Here you will find calculated values of the mean nearest-neighbour distance and surface energy for 14 films with (11-20) faces that contain aluminium. The calculations were done with PET-OMat-S in UPET.

```
crystal	crystal structure	film	mean nearest-neighbour distance (Å)	surface energy (J/m²)
GaAlN2(11-20)	R3m	9.4 Å	1.88	1.99
AlInO3(11-20)	R3c	10.3 Å	1.92	1.18
V2AlC(11-20)	P6_3/mmc	4.3 Å	2.12	2.71
Al4InP5(11-20)	R3m	5.9 Å	2.37	0.83
Ga3AlAs4(11-20)	P3m1	10.0 Å	2.47	0.52
Li4AlCu2Ag(11-20)	R-3m	8.5 Å	2.56	0.54
SrAlCdSi2(11-20)	P3m1	6.5 Å	2.61	0.58
Al2GaSb3(11-20)	P3m1	4.3 Å	2.64	0.43
AlSb(11-20)	wurtzite	8.7 Å	2.67	0.48
GaAlSb2(11-20)	R3m	6.5 Å	2.68	0.51
AlAg(11-20)	WC type	8.8 Å	2.71	0.84
Al(11-20)	hcp	8.5 Å	2.73	0.87
HfAl(11-20)	WC type	6.1 Å	2.82	1.35
Sc2Al(11-20)	P6_3/mmc	7.3 Å	2.89	1.21
```

The surface energy ranges from 0.43 J/m² for Al2GaSb3(11-20) to 2.71 J/m² for V2AlC(11-20). Knowing the surface energy of a crystal in this set does not tell you much about its mean nearest-neighbour distance. Among the crystals, 3 contain antimony. Their mean surface energy is 0.47 J/m², compared with 1.15 J/m² for the others.